### Table of mean nearest-neighbour distance and minimum optical phonon frequency for crystals of four elements

The table holds mean nearest-neighbour distance and minimum optical phonon frequency for 13 crystals of four elements. The values come from PET-OMat-S calculations run in UPET.

| crystal | structure | mean nearest-neighbour distance (Å) | min. optical phonon at Γ (cm⁻¹) |
|---|---|---|---|
| Zr3HfCN3 | Amm2 | 2.2847 | 120.1 |
| Na4Cr4As3P | Pmm2 | 2.6392 | 92.3 |
| TaRe2WP4 | Amm2 | 2.4564 | 77.5 |
| HfIrMo2O8 | C2/m | 2.0256 | 71.3 |
| In2FeCu4W | R-3m | 2.6496 | 69.3 |
| Sr2FeSO6 | Fm-3m | 1.9516 | 59.2 |
| Zn4Te2SeS | P-42m | 2.4902 | 57.9 |
| Sr2PdTeO6 | I4/m | 2.1189 | -52.2 |
| ZrHf2TiSi4 | Pmmm | 2.6806 | -81.6 |
| La2MnAlSe6 | Fm-3m | 2.6631 | -103.2 |
| Hf2WSiO8 | R3m | 1.8077 | -112.9 |
| Al2Co2NiCu | P-4m2 | 2.3742 | -114.1 |
| Al3B3P2N4 | Cm | 1.6871 | -321.8 |

- Sorting by minimum optical phonon frequency gives no recognisable order in mean nearest-neighbour distance.
- The minimum optical phonon frequency hardly separates Hf2WSiO8 (-112.9 cm⁻¹) from Al2Co2NiCu (-114.1 cm⁻¹). Their mean nearest-neighbour distance does: 1.8077 Å against 2.3742 Å.
- The 3 crystals that contain aluminium have a mean minimum optical phonon frequency of -179.7 cm⁻¹, the others one of 30.1 cm⁻¹.
- The highest minimum optical phonon frequency in the table belongs to Zr3HfCN3 (120.1 cm⁻¹), the lowest to Al3B3P2N4 (-321.8 cm⁻¹).

A negative value in the phonon column marks an imaginary frequency. The structure in this form is therefore not stable. Some of these crystals exist only on paper. Calculations of this kind cannot tell which ones can be made.